## Table of mean nearest-neighbour distance and surface energy for films with (100) faces

Using SevenNet at the SevenNet-0 level, we calculated the mean nearest-neighbour distance and surface energy of 9 films with (100) faces. The results are tabulated below.

```
crystal         crystal structure    film  mean nearest-neighbour distance (Å)  surface energy (J/m²)
BaSrZr2O6(100)              I-42m   5.8 Å                               2.1319                  0.818
Ga3SbS4(100)               I4/mmm  11.0 Å                               2.4458                 −0.123
Li4Mg(100)                   C2/m   6.8 Å                               2.8832                  0.373
Si3Ge2C(100)                I-4m2   5.4 Å                               2.1298                  0.835
Zr3Ti2N5(100)                C2/m   7.1 Å                               2.0996                  1.704
LaInO(100)                 P4/nmm   8.1 Å                               2.5213                  0.549
MgPb(100)                    Pmma  16.0 Å                               3.2219                  0.263
IrO2(100)                  rutile   4.5 Å                               1.9219                  1.044
TiGeSb(100)                P4/nmm   9.2 Å                               2.7235                  0.964
```

The mean nearest-neighbour distance and the surface energy broadly move in opposite directions: crystals with a larger mean nearest-neighbour distance mostly show a lower surface energy. Li4Mg(100) and Ga3SbS4(100) go against this tendency. Li4Mg(100) has the larger mean nearest-neighbour distance (2.8832 Å against 2.4458 Å), yet its surface energy is higher (0.373 J/m² against −0.123 J/m²). Although the mean nearest-neighbour distance of BaSrZr2O6(100) (2.1319 Å) is close to that of Zr3Ti2N5(100) (2.0996 Å), their surface energy differs markedly: 0.818 J/m² against 1.704 J/m².